For this table we calculated the mean nearest-neighbour distance and density of 7 crystals of space group Pm, using PET-MAD-S 1.6 as implemented in UPET 0.3.1. Keep in mind that the mean atomic mass comes from the chemical formula, not from the calculations.

```
crystal	mean atomic mass (u)	mean nearest-neighbour distance (Å)	density (g/cm³)
TaGe	127	2.67	11.80
HfPt3Si4	110	2.49	11.36
Zr3HfSi2Ge2	82	2.63	7.52
Ga3AlN4	37	1.92	5.45
Ga2In2SbAs2P	84	2.49	5.31
Cs4Hg2Te3S	135	3.02	4.87
MgCd3SeS3	67	2.52	4.37
```

The mean nearest-neighbour distance spans from 1.92 Å for Ga3AlN4 up to 3.02 Å for Cs4Hg2Te3S. There is a general trend in the table for the mean atomic mass to be higher where the mean nearest-neighbour distance is larger. The trend does not hold for Zr3HfSi2Ge2 and HfPt3Si4. Zr3HfSi2Ge2 has a larger mean nearest-neighbour distance than HfPt3Si4 (2.63 Å and 2.49 Å). Its mean atomic mass of 82 u is still lower than the 110 u of HfPt3Si4. For TaGe and Zr3HfSi2Ge2 the mean nearest-neighbour distance is almost the same (2.67 Å versus 2.63 Å), yet the mean atomic mass of TaGe is 127 u and that of Zr3HfSi2Ge2 is 82 u. The calculations do not tell us which of these crystals can be made, and a few of them have only been studied on paper.